The table lists the mean nearest-neighbour distance and formation energy of 11 crystals of three elements, calculated with MACE-MPA-0 in MACE 0.3.16. Mean atomic masses are taken from the chemical formulas, not from the calculations.

```
crystal    structure  mean nearest-neighbour distance (Å)  mean atomic mass (u)  formation energy (eV/atom)
Ta2Nb4O15         Cm                                1.944                  46.4                     -2.7668
Mg3SeS2        P-3m1                                2.646                  36.0                     -1.3535
Mg4Bi2O       I4/mmm                                2.389                  75.9                     -0.8911
LiIn2Pd      Heusler                                2.869                  85.8                     -0.4614
VMn2Al         Pm-3m                                2.497                  47.0                     -0.3269
MnCoS2          R-3m                                2.425                  44.5                     -0.3114
NiPtGe          Pmmn                                2.397                 108.8                     -0.2825
HfSi5C6         P3m1                                1.926                  32.6                     -0.1343
AgHg4Pd4      I4/mmm                                2.842                 148.4                     -0.0922
CrBe2Co      Heusler                                2.307                  32.2                     -0.0740
Si5Sn2C         Cmm2                                2.197                  48.7                      0.2828
```

The data give no clear connection between mean nearest-neighbour distance and formation energy.